Crystals that contain bismuth and their maximum atomic spin moments

Here are 9 crystals that contain bismuth. The columns show maximum atomic spin moments. These are calculated values. The method is LDA (VWN), and the program is FLEUR MaX-R8.1. The structures came from an earlier relaxation. That relaxation used PBEsol. One column is not computed: the mean atomic mass. It is taken from the formula.

| crystal | structure | max. spin moment of an atom (μB) | mean atomic mass (u) |
|---|---|---|---|
| TiFe2BiO6 | R3 | 3.414 | 46.45 |
| AlFeBi2O6 | R-3 | 3.857 | 59.68 |
| BiFeO3 | R3c | 2.466 | 62.56 |
| LaFeBi2O6 | R3 | 3.843 | 70.87 |
| GdBi2ClO4 | P4/mmm | 6.899 | 84.33 |
| MnBiSeS | P3m1 | 2.614 | 93.74 |
| MnBi | NiAs type | 3.362 | 131.96 |
| NiReBi | half-Heusler | 1.050 | 151.29 |
| GdPtBi | P4_2/mmc | 6.937 | 187.10 |

Sort the crystals by maximum atomic spin moment. The mean atomic mass then shows no clear order.